### Density of states near the Fermi level and maximum shift of a host atom for a set of magnesium interstitials

This table contains calculated values of density of states near the Fermi level and maximum shift of a host atom for 7 magnesium interstitials. All calculations were done in VASP 6.6.1 using PBEsol.

```
crystal,crystal structure,defect,DOS within 0.4 eV of the Fermi level (states/eV per atom),max. shift of a host atom (Å)
LaMg2,cubic Laves,"Mg interstitial, cell of 25 atoms",0.88,1.28
Mg,fcc,"Mg interstitial, cell of 28 atoms",0.42,0.40
Mg2Pb,CdI2 type,"Mg interstitial, cell of 28 atoms",0.41,3.33
MgAl2,P-3m1,"Mg interstitial, cell of 25 atoms",0.40,0.53
Mg14AgSb,P-6m2,"Mg interstitial, cell of 33 atoms",0.38,2.16
MgZnAg6,P4/mmm,"Mg interstitial, cell of 33 atoms",0.27,2.82
Mg2Sn,antifluorite,"Mg interstitial, cell of 25 atoms",0.19,0.11
```

With 0.88 states/eV per atom, the Mg interstitial in LaMg2 has the highest density of states near the Fermi level in the table, while the Mg interstitial in Mg2Sn has the lowest, 0.19 states/eV per atom. Comparing the maximum shift of a host atom with the density of states near the Fermi level for these crystals gives no clear relation.